**Results for crystals that contain cadmium: minimum direct gaps**

I ran HSE06 calculations in VASP 6.6.1 for 19 crystals that contain cadmium, and the table gives the resulting minimum direct gaps. All structures had been relaxed with PBEsol first, and the calculations here were done on those. I took the mean atomic mass directly from the formula, as it did not come out of the calculations.

| crystal | structure | minimum direct gap (eV) | mean atomic mass (u) |
|---|---|---|---|
| CaCdAsBr | P-6m2 | 0.57 | 77 |
| MgCd2Hg3Se6 | P3m1 | 0.67 | 110 |
| Cd2HgTe3 | P3m1 | 0.83 | 135 |
| CdAs | Pbca | 1.14 | 94 |
| ZnCd4Te5 | R3m | 1.56 | 115 |
| ZnCd2Te3 | P3m1 | 1.64 | 112 |
| ZnCd3Se4 | P-43m | 1.73 | 90 |
| BeCd4Te5 | R3m | 1.78 | 110 |
| Cd5Se2S3 | I-4m2 | 1.86 | 82 |
| BaCdPF | P4/nmm | 1.88 | 75 |
| Mg2Cd3TeS4 | I-4m2 | 1.97 | 64 |
| Mg2ZnCdO4 | P3m1 | 2.44 | 36 |
| Ga2CdS4 | spinel | 2.76 | 54 |
| K2CdHgCl6 | P4/mmm | 2.97 | 60 |
| MgIn4CdO8 | F-43m | 3.06 | 52 |
| Sc2AlGaCd2O8 | Pm | 3.58 | 39 |
| CdCN2 | I-42d | 4.21 | 38 |
| CdSeO3 | Pnma | 4.90 | 48 |
| CdSO4 | I-4 | 5.99 | 35 |

The smallest minimum direct gap belonged to CaCdAsBr (0.57 eV) and the largest minimum direct gap to CdSO4 (5.99 eV). The minimum direct gap and the mean atomic mass tended to move in opposite directions: where the minimum direct gap was larger, the mean atomic mass was mostly lower. This did not hold for ZnCd2Te3 compared with CaCdAsBr. With a larger minimum direct gap of 1.64 eV against 0.57 eV, ZnCd2Te3 still had a higher mean atomic mass, 112 u against 77 u. Averaged over the 5 crystals that contain oxygen, the minimum direct gap was 3.99 eV. For the others the mean was 1.83 eV.